Below we give the density of states near the Fermi level and work function for 13 films with (110) faces, as calculated with r2SCAN+SOC in the unnamed plane-wave code. We relax all crystal structures with PBE before these calculations.

| crystal | crystal structure | film | DOS within 0.2 eV of the Fermi level (states/eV per atom) | work function (eV) |
|---|---|---|---|---|
| Hf2TiCN2(110) | I4/mmm | 8.9 Å | 0.2 | 2.57 |
| Na2CdPb(110) | F-43m | 8.0 Å | 0.3 | 3.08 |
| HfPdBi(110) | I4mm | 7.2 Å | 0.8 | 3.89 |
| TiW2(110) | C2/m | 7.8 Å | 1.0 | 3.90 |
| HfTi3(110) | P4/mmm | 8.5 Å | 1.4 | 4.02 |
| Ni2Cu2Ag2SnSb(110) | – | 9 Å, Sb at the surface | 0.4 | 4.36 |
| NiCuAgSn(110) | – | 9 Å, Sn at the surface | 0.4 | 4.43 |
| Mo(110) | bcc | 13.4 Å | 0.7 | 4.56 |
| Ti3Ni2IrGe6(110) | – | 10 Å, Ir at the surface | 0.6 | 4.58 |
| Al3Ru5Si2(110) | – | 11 Å, Si at the surface | 0.7 | 4.76 |
| Ti2Al3Ru5(110) | – | 11 Å, Ti at the surface | 0.7 | 4.79 |
| Al2CuIr(110) | Cmme | 10.8 Å | 0.3 | 4.79 |
| TiRe2Mo(110) | Heusler | 6.6 Å | 1.0 | 4.80 |

No systematic connection between density of states near the Fermi level and work function appears in these data. The highest density of states near the Fermi level belongs to HfTi3(110) (1.4 states/eV per atom) and the lowest density of states near the Fermi level to Hf2TiCN2(110) (0.2 states/eV per atom).